### Heat capacity at 300 K, maximum zone-centre phonon frequency without LO shift and lattice parameter a of crystals with the Heusler structure

For 10 crystals with the Heusler structure, the heat capacity at 300 K, maximum zone-centre phonon frequency without LO shift and lattice parameter a were calculated with PET-OMAD-S, using UPET, and the results are collected in the following table.

| crystal | isobaric heat capacity at 300 K (J/(K·mol of atoms)) | max. phonon at Γ, no LO shift (cm⁻¹) | a (Å) |
|---|---|---|---|
| TiAlAu2 | 24.60 | 226.8 | 6.373 |
| TiAlRu2 | 22.80 | 329.3 | 6.018 |
| RuWGe2 | 24.53 | 207.7 | 6.118 |
| VInFe2 | 23.25 | 260.6 | 5.887 |
| TaNbMo2 | 23.79 | 240.7 | 6.390 |
| LiHfPd2 | 23.46 | 377.2 | 6.295 |
| ScAlAu2 | 24.79 | 235.0 | 6.504 |
| ScInAu2 | 25.17 | 179.8 | 6.682 |
| Li2MgPb | 24.57 | 306.8 | 6.736 |
| LiAlAu2 | 23.66 | 377.5 | 6.206 |

As a rule, though with some exceptions, the crystals with a higher maximum zone-centre phonon frequency without LO shift are those with a lower heat capacity at 300 K. ScAlAu2 departs from this tendency. Its maximum zone-centre phonon frequency without LO shift is higher than that of RuWGe2 (235.0 cm⁻¹ against 207.7 cm⁻¹), yet its heat capacity at 300 K is higher (24.79 J/(K·mol of atoms) against 24.53 J/(K·mol of atoms)).

The maximum zone-centre phonon frequency without LO shift ranges from 179.8 cm⁻¹ for ScInAu2 to 377.5 cm⁻¹ for LiAlAu2. The mean maximum zone-centre phonon frequency without LO shift is 353.8 cm⁻¹ among the 3 crystals that contain lithium and 240.0 cm⁻¹ among those that do not.